# Table of elastic constant C44 and elastic constant C12 for crystals of space group I4/mmm

PET-OMAD-S calculations in UPET gave the elastic constant C44 and elastic constant C12 listed here for 13 crystals of space group I4/mmm.

```
crystal     C44 (GPa)  C12 (GPa)
BaCaPd4Bi4      14.46       44.1
TiAl4           34.22       47.4
CaNi2As2        35.08       39.1
HfH2            37.97      135.6
YAu2            43.44       92.2
ScZn2           61.30       56.4
YNi2B2C         67.24      127.2
CaCu2Si2        71.31       39.3
Hf2Hg           77.26       66.8
Nb3Pt4         103.22      256.5
NbW4           104.64      195.3
Hf3BC2         107.43      178.7
Zr2HfCN2       114.84      191.4
```

On the whole, a higher elastic constant C12 went with a higher elastic constant C44 in this table. Against this tendency, HfH2 had a higher elastic constant C12 than CaCu2Si2 (135.6 GPa and 39.3 GPa) but a lower elastic constant C44 (37.97 GPa and 71.31 GPa). At the top of the range in elastic constant C44 stood Zr2HfCN2 with 114.84 GPa, and at the bottom BaCaPd4Bi4 with 14.46 GPa. A mean elastic constant C44 of 96.50 GPa was found for the 3 crystals that contain carbon, and of 58.29 GPa for the others. These results say nothing about whether each crystal can be made. Some of them exist only on paper.